The table below lists the densities of states near the Fermi level of 10 crystals of four elements, as calculated with r2SCAN in VASP. The crystal structures had been relaxed beforehand with r2SCAN+rVV10. The mean atomic mass given in the table is not a result of the calculations but follows directly from the formula.

| crystal | structure | mean atomic mass (u) | DOS within 0.2 eV of the Fermi level (states/eV per atom) |
|---|---|---|---|
| AlBAsN | Cm | 31.68 | 0.119 |
| Si4Ge2SnC3 | Imm2 | 41.23 | 0.144 |
| Si3Ge2PbC2 | P3m1 | 57.59 | 0.149 |
| AlGa2SbN2 | P3m1 | 52.70 | 0.176 |
| AlBSbN | Cm | 43.39 | 0.216 |
| Al3AsSeS2 | Cm | 42.71 | 0.384 |
| GeSnCl2O2 | P4mm | 49.04 | 0.410 |
| ReSnTe2Se2 | Pm | 119.68 | 0.442 |
| GeSnBr2O2 | P4mm | 63.86 | 0.498 |
| V2TeI2O | P4mm | 83.21 | 0.912 |

V2TeI2O stands at the upper end of the range, with a density of states near the Fermi level of 0.912 states/eV per atom, and AlBAsN at the lower end, with 0.119 states/eV per atom. A higher density of states near the Fermi level is, for the most part, accompanied by a higher mean atomic mass. One departure concerns Al3AsSeS2 and Si3Ge2PbC2. With a density of states near the Fermi level of 0.384 states/eV per atom, Al3AsSeS2 exceeds Si3Ge2PbC2 (0.149 states/eV per atom), while its mean atomic mass, at 42.71 u, is lower than that of Si3Ge2PbC2, at 57.59 u. The mean density of states near the Fermi level is 0.607 states/eV per atom among the 3 crystals that contain oxygen and 0.233 states/eV per atom among those that do not.